Computed band gaps for a set of crystals that contain lutetium

Here the calculated band gaps are shown for 7 crystals that contain lutetium. The values come from PBE calculations carried out in CP2K. The crystal structures used here were relaxed beforehand with r2SCAN. Unlike the other columns, the mean atomic mass needs no calculation, since it is fixed by the formula alone.

| crystal | structure | mean atomic mass (u) | band gap (eV) |
|---|---|---|---|
| LuB4 | P4/mbm | 43.64 | 0.0 |
| La2LuAl3O9 | Cmmm | 45.18 | 3.2 |
| LuScGa6N8 | C2/m | 46.89 | 0.0 |
| KLuZr2O6 | Pmm2 | 49.25 | 3.8 |
| LuAlO3 | Cm | 49.99 | 2.3 |
| LuGaO3 | R3c | 58.54 | 3.5 |
| LuSc7Te | P-6 | 68.58 | 0.0 |

If only the 4 crystals that contain oxygen are considered, the mean band gap is 3.2 eV. The remaining crystals give a mean of 0.0 eV. For these crystals, the mean atomic mass does not follow the band gap in any clear way.